# Computed values: distance to the site's neighbours, density of states near the Fermi level and change in volume per atom of antimony-doped crystals

Here we look at 8 antimony-doped crystals. For each one, the table gives the distance to the site's neighbours, density of states near the Fermi level and change in volume per atom as calculated with r2SCAN using VASP.

\begin{tabular}{lrrrrr}
\hline
crystal & crystal structure & defect & mean distance to neighbours (Å) & DOS within 0.4 eV of the Fermi level (states/eV per atom) & change in volume (\%) \\
\hline
Si5Ge2Sn & P3m1 & Sb-doped, cell of 32 atoms & 2.602 & 0.15 & 1.601 \\
Si & I4\_1/amd & Sb-doped, cell of 48 atoms & 2.796 & 0.35 & 2.202 \\
AlMo4S8 & F-43m & Sb-doped, cell of 26 atoms & 2.645 & 0.37 & 1.169 \\
Ti4AlGeC2 & P-6m2 & Sb-doped, cell of 32 atoms & 2.945 & 0.38 & 1.420 \\
IrRuO4 & Cmmm & Sb-doped, cell of 24 atoms & 1.992 & 0.45 & 1.407 \\
Fe3Ge & Cu3Au type & Sb-doped, cell of 32 atoms & 2.658 & 0.46 & 1.821 \\
PtTe & NiAs type & Sb-doped, cell of 32 atoms & 2.993 & 0.49 & 2.633 \\
V3Si & Pm-3n & Sb-doped, cell of 32 atoms & 2.729 & 1.12 & 2.012 \\
\hline
\end{tabular}

Next, compare change in volume per atom and distance to the site's neighbours. In this table, a larger change in volume per atom usually goes along with a larger distance to the site's neighbours. Exceptions do occur, such as Sb-doped Fe3Ge compared with Sb-doped Ti4AlGeC2. With 1.821 % against 1.420 %, Sb-doped Fe3Ge has the larger change in volume per atom, but its distance to the site's neighbours (2.658 Å) is smaller than that of Sb-doped Ti4AlGeC2 (2.945 Å). A quick scan shows that the distance to the site's neighbours ranges from 1.992 Å for Sb-doped IrRuO4 up to 2.993 Å for Sb-doped PtTe. Two crystals, Sb-doped Ti4AlGeC2 and Sb-doped IrRuO4, have nearly equal change in volume per atom (1.420 %, 1.407 %). Their distance to the site's neighbours, on the other hand, is clearly different: 2.945 Å compared with 1.992 Å.